## Mean nearest-neighbour distance, surface energy and work function of films that contain calcium: calculated values

The table lists the calculated mean nearest-neighbour distance, surface energy and work function of 9 films that contain calcium. All values were obtained with r2SCAN in the unnamed code.

```
crystal           crystal structure    film  mean nearest-neighbour distance (Å)  surface energy (J/m²)  work function (eV)
Sr2Ca2Bi2O(100)                Imm2   7.2 Å                                 2.71                    0.8                3.34
CaGaPt(010)                    Pnma   6.6 Å                                 2.65                    1.1                3.29
Ca2InN(001)                    Cmcm  12.5 Å                                 2.50                    0.7                3.27
CaGa2(10-10)               P6_3/mmc   3.8 Å                                 2.64                    1.1                3.25
BaSrCa2Sb2O(100)               I4mm  12.0 Å                                 2.77                    1.0                2.99
CaEu(11-20)                 WC type  11.7 Å                                 3.83                    0.5                2.54
CaRu2O6(11-20)                P-31m   7.8 Å                                 1.90                    0.9                5.14
CaNiGe(100)                  P4/nmm  10.3 Å                                 2.52                    1.0                3.26
CaMg2(10-10)               P6_3/mmc   5.4 Å                                 3.18                    0.7                2.98
```

As a tendency, the crystals with the larger work functions have the smaller mean nearest-neighbour distances. The tendency does not hold for Sr2Ca2Bi2O(100) compared with CaNiGe(100). Although the work function of Sr2Ca2Bi2O(100) is larger, at 3.34 eV against 3.26 eV, its mean nearest-neighbour distance of 2.71 Å is larger than the 2.52 Å of CaNiGe(100).